Calculations with PBEsol in VASP provided the Debye temperature, mean nearest-neighbour distance and elastic constant C12 of 16 crystals of space group R3m, which are summarized in the table below. The mean atomic mass requires no calculation of the crystal. It is obtained from the formula alone.

```
crystal	elastic Debye temperature (K)	mean nearest-neighbour distance (Å)	C12 (GPa)	mean atomic mass (u)
ZnSiN2	667.48	1.7790	122	30.4
VGa3O7	483.91	1.7988	98	33.8
RbClO3	222.99	1.8065	13	33.8
MgZn2CdO4	350.72	1.9875	95	41.4
Ga3In2N5	475.51	1.9905	102	50.9
Sc2AlGaN4	811.90	2.1396	130	30.3
Li3TaSe3S	140.34	2.3930	5	58.8
InSiP	358.57	2.4170	47	58.0
Al7Sb2As2P3	383.82	2.4370	44	48.2
ZnCdSeS	240.41	2.4409	42	72.2
Al4SbAs2P	370.49	2.4514	43	51.3
Mg2SeS	285.19	2.4777	41	39.9
MgZnCd2Se4	209.13	2.5404	40	78.8
MgCdSe2	204.31	2.5878	40	73.7
Al2CuAg	352.01	2.6212	87	56.3
Cd5Te4Se	162.14	2.7570	36	115.1
```

The elastic constant C12 and the Debye temperature tend to rise together: a higher elastic constant C12 usually comes with a higher Debye temperature. Against this trend, MgZn2CdO4 has a higher elastic constant C12 than Al7Sb2As2P3 (95 GPa versus 44 GPa), and still the Debye temperature of MgZn2CdO4 is lower: 350.72 K against 383.82 K.

Crystals that contain nitrogen, of which there are 3, show a mean elastic constant C12 of 118 GPa, while the other crystals average 49 GPa. Of all entries, Li3TaSe3S shows the lowest elastic constant C12, 5 GPa, and Sc2AlGaN4 the highest, 130 GPa.